### Calculated band gap and electron affinity of films that contain oxygen

The table below lists the band gap and electron affinity of 16 films that contain oxygen, all calculated with r2SCAN in VASP. Note for beginners: the structures were not relaxed with the same method. That step was done beforehand with PBE.

| crystal | crystal structure | film | band gap (eV) | electron affinity (eV) |
|---|---|---|---|---|
| TiWO4(001) | P2_1/c | 9.9 Å | 0.42 | 4.658 |
| Rb2O(10-11) | R-3m | 18.2 Å | 0.48 | 1.127 |
| SnO2(001) | Pbcn | 7.9 Å | 0.97 | 6.628 |
| HfSiO4(110) | F-43m | 11.7 Å | 1.15 | 4.473 |
| VAlO4(100) | I-4m2 | 7.4 Å | 1.57 | 6.816 |
| CaHfTeO2(100) | I4mm | 3.8 Å | 2.02 | 2.511 |
| Cs3Na6B3Se2O7(100) | – | 9 Å, Se at the surface | 2.17 | 1.350 |
| CaV2O6(110) | C2/m | 13.8 Å | 2.77 | 4.848 |
| RbAlO2(100) | Pna2_1 | 8.5 Å | 2.93 | 0.347 |
| Sr2MgWO6(100) | I4/m | 5.6 Å | 2.99 | 2.065 |
| TiO2(010) | Pbca | 9.3 Å | 3.01 | 5.285 |
| SiGeO4(100) | P-42_1m | 6.5 Å | 3.52 | 5.415 |
| LiTaO3(11-20) | R3c | 10.4 Å | 3.87 | 3.107 |
| ZrO2(100) | Pca2_1 | 13.3 Å | 4.05 | 3.485 |
| HfO2(100) | rutile | 12.1 Å | 4.48 | 3.570 |
| Lu2O3(0001) | P-3m1 | 11.5 Å | 4.52 | 2.436 |

For these crystals, the electron affinity and the band gap do not appear to be related in any clear way. The electron affinity ranges from 0.347 eV for RbAlO2(100) up to 6.816 eV for VAlO4(100).